This table holds calculated values of densities of states near the Fermi level for 9 crystals of space group P6_3/mmc. The calculations used PBEsol and were run in VASP. The mean atomic mass listed here is derived from the formula rather than calculated.

```
crystal  mean atomic mass (u)  DOS within 0.2 eV of the Fermi level (states/eV per atom)
Ni3Si                      51                                                       0.58
Ti2SnP                     61                                                       0.79
Cr2GaC                     46                                                       0.82
LaAl3                      55                                                       0.32
GaAu2                     155                                                       0.31
InCuAu                    125                                                       0.19
ZnAg3                      97                                                       0.24
MgAg3                      87                                                       0.26
LiHg3                     152                                                       0.31
```

Of all entries, Cr2GaC has the highest density of states near the Fermi level, 0.82 states/eV per atom, and InCuAu the lowest, 0.19 states/eV per atom. Crystals with a higher mean atomic mass mostly have a lower density of states near the Fermi level. GaAu2 and ZnAg3 go against this tendency. GaAu2 has the higher mean atomic mass (155 u against 97 u), yet its density of states near the Fermi level, 0.31 states/eV per atom, is higher than that of ZnAg3, 0.24 states/eV per atom.